**Calculated ionisation energy, surface energy and mean nearest-neighbour distance of films with (001) faces**

This table gives the ionisation energy, surface energy and mean nearest-neighbour distance of 11 films with (001) faces. All values were calculated with PBE using CP2K.

```
crystal,crystal structure,film,ionisation energy (eV),surface energy (J/m²),mean nearest-neighbour distance (Å)
AgCl(001),rock salt,11.2 Å,5.59,0.129,2.7947
RbF(001),rock salt,5.7 Å,5.53,0.148,2.7624
PtSnS(001),P2_13,6.1 Å,5.47,0.428,2.4225
Hg(001),bcc,7.6 Å,5.27,0.100,3.4810
ZnO(001),rock salt,10.7 Å,5.21,0.601,2.1584
HfO2(001),rutile,8.0 Å,5.15,2.132,1.9895
AlN(001),rock salt,6.1 Å,4.85,1.355,2.0186
PbSe(001),rock salt,12.4 Å,4.57,0.173,2.9037
Co2SbAsS2(001),P2_1,5.7 Å,4.55,0.691,2.2651
ScN(001),rock salt,11.2 Å,3.61,1.182,2.2064
SrO(001),rock salt,15.6 Å,3.55,0.518,2.5599
```

As a rule, though with some exceptions, I find a smaller mean nearest-neighbour distance for crystals whose surface energy is higher. The tendency does not hold for PbSe(001) and AgCl(001). The surface energy of PbSe(001) is higher (0.173 J/m², against 0.129 J/m² for AgCl(001)). Its mean nearest-neighbour distance is larger (2.9037 Å, against 2.7947 Å). Of the crystals in the table, Hg(001) has the largest mean nearest-neighbour distance (3.4810 Å) and HfO2(001) the smallest (1.9895 Å).